Computed formation energy and degree of spin polarisation near the Fermi level for crystals that contain antimony

The following table contains the formation energy and degree of spin polarisation near the Fermi level of 7 crystals that contain antimony. These values were obtained by calculation with PBEsol, run in VASP 6.6.1. Unlike the other columns, the mean atomic mass was taken from the formula rather than calculated.

\begin{tabular}{lrrrr}
\hline
crystal & structure & formation energy (eV/atom) & mean atomic mass (u) & degree of spin polarisation (\%) \\
\hline
CrSbO3 & P4mm & -1.5140 & 44.35 & 87.1 \\
VPb2SbO6 & P4/mmm & -1.5900 & 68.31 & 81.7 \\
Ba2VSbO6 & Pm & -2.3074 & 54.34 & 73.7 \\
FeMoSbP & P3m1 & -0.2346 & 76.13 & 52.9 \\
CrCoSb4 & P2/m & -0.0503 & 99.66 & 51.0 \\
MnCoSb4 & P2/m & -0.1194 & 100.15 & 31.2 \\
FeCoSb4 & P2/m & -0.1652 & 100.30 & 8.0 \\
\hline
\end{tabular}

- No crystal in the table exceeded CrSbO3 in degree of spin polarisation near the Fermi level (87.1 %), and none fell below FeCoSb4 (8.0 %).
- A lower mean atomic mass was usually found in the crystals whose degree of spin polarisation near the Fermi level was higher.
- This tendency did not hold for VPb2SbO6 and Ba2VSbO6. Although VPb2SbO6 had the higher degree of spin polarisation near the Fermi level (81.7 % against 73.7 %), its mean atomic mass of 68.31 u was higher than the 54.34 u of Ba2VSbO6.
- For the 3 crystals in the table that contain oxygen, the degree of spin polarisation near the Fermi level averaged 80.8 %. The remaining crystals averaged 35.8 %.